Below are 6 crystals that contain oxygen with their static permittivity, band gap and electronic permittivity, each calculated with PBE using VASP 6.6.1.

```
crystal              static relative permittivity  band gap (eV)  electronic relative permittivity
CaRh2O4 (spinel)                             11.3           1.20                             7.193
Sr2Li2Mg2O5 (P-3m1)                          16.1           3.24                             3.603
NaZrTiBiO6 (Cm)                              18.8           3.13                             4.232
Y2O3 (Pbcn)                                  20.5           4.33                             4.293
CeSiO4 (I4_1/amd)                            23.9           1.44                             6.026
Sr2TiO4 (I4/mmm)                            105.5           1.96                             4.999
```

A larger band gap generally goes along with a lower electronic permittivity in this table, although the trend is not strict. Y2O3 runs against this trend. Its band gap is larger than that of Sr2Li2Mg2O5 (4.33 eV against 3.24 eV), yet its electronic permittivity is higher (4.293 against 3.603).